Crystals that contain mercury: calculated bulk modulus and Poisson's ratio

The table below gives the bulk modulus and Poisson's ratio for 9 crystals that contain mercury. All values were obtained from MACE-MPA-0 calculations carried out in MACE 0.3.16.

| crystal | structure | bulk modulus (GPa) | Poisson's ratio |
|---|---|---|---|
| ZnHg3Se4 | Cm | 42 | 0.3525 |
| CdCo2Hg | Heusler | 110 | 0.3667 |
| LiMg2Hg | Heusler | 39 | 0.2964 |
| Li4Mg3Hg | Im-3m | 24 | 0.2459 |
| Li3Hg | Cu3Au type | 27 | 0.2903 |
| Hf2ZnHgO6 | R3 | 89 | 0.3527 |
| HfHgO3 | R32 | 46 | 0.2529 |
| Zn3CdHg2S6 | Cm | 57 | 0.3318 |
| CdHg3Te3S | Pmm2 | 37 | 0.3359 |

For the majority of entries, a crystal whose Poisson's ratio is higher than that of another also has a higher bulk modulus. For CdHg3Te3S and HfHgO3 the trend is reversed: CdHg3Te3S has the higher Poisson's ratio of the two (0.3359 against 0.2529), while its bulk modulus is lower (37 GPa against 46 GPa).